# Computed values of mean nearest-neighbour distance, density of states near the Fermi level and work function for films with (0001) faces

The following table contains the mean nearest-neighbour distance, density of states near the Fermi level and work function of 6 films with (0001) faces. All values are calculated, using PBE in Quantum ESPRESSO 7.5.

```
crystal,crystal structure,film,mean nearest-neighbour distance (Å),DOS within 0.2 eV of the Fermi level (states/eV per atom),work function (eV)
TiW4(0001),R-3m,13.8 Å,2.65,0.7,4.08
Sc2Hf3Cd3(0001),–,"10 Å, Cd at the surface",3.00,1.0,3.94
Ti3Sn(0001),–,"7 Å, Sn at the surface",2.87,2.0,4.20
Li(0001),hcp,7.6 Å,2.98,0.5,3.41
Zn(0001),–,"7 Å, Zn at the surface",2.63,0.2,4.22
Cu(0001),–,"13 Å, Cu at the surface",2.56,0.4,4.77
```

- Ti3Sn(0001) shows the highest density of states near the Fermi level, 2.0 states/eV per atom, whereas Zn(0001) shows the lowest, 0.2 states/eV per atom.
- There is a general tendency for the density of states near the Fermi level to be higher in crystals whose mean nearest-neighbour distance is larger.
- The tendency does not hold for Sc2Hf3Cd3(0001) and Ti3Sn(0001). Although the mean nearest-neighbour distance of Sc2Hf3Cd3(0001) is larger (3.00 Å, compared with 2.87 Å), its density of states near the Fermi level of 1.0 states/eV per atom is lower than the 2.0 states/eV per atom of Ti3Sn(0001).